Calculated minimum optical phonon frequency and mean nearest-neighbour distance for a set of crystals that contain silver

Gathered in the table are 10 crystals that contain silver, together with their minimum optical phonon frequency and mean nearest-neighbour distance as calculated with UPET 0.3.1 using PET-MAD-S 1.6.

| crystal | structure | min. optical phonon at Γ (cm⁻¹) | mean nearest-neighbour distance (Å) |
|---|---|---|---|
| Li4AgI5 | I4/mmm | 30.19 | 2.983 |
| AlCd2Ag | F-43m | 67.95 | 2.923 |
| Na2AgBi3S6 | C2/m | 29.53 | 2.826 |
| La3AgIr8 | R3m | 43.72 | 2.791 |
| AlAg2Pd | F-43m | 121.29 | 2.746 |
| MgZn2Ag | Heusler | 117.04 | 2.745 |
| AlAgTe2 | I-42d | 35.90 | 2.674 |
| AgBSe2 | I-42d | 26.46 | 2.231 |
| Li2AgHF2 | P-3m1 | 75.31 | 2.094 |
| ScAgC2 | P4/nmm | −107.90 | 1.814 |

Knowing the minimum optical phonon frequency of a crystal in this set says little about its mean nearest-neighbour distance, since the two vary without any evident pattern. ScAgC2 has the lowest minimum optical phonon frequency in the table, −107.90 cm⁻¹, whereas that of AlAg2Pd, 121.29 cm⁻¹, is the highest. Imaginary phonon frequencies appear in the table with a negative sign. Wherever they occur, the structure in its present form is not stable.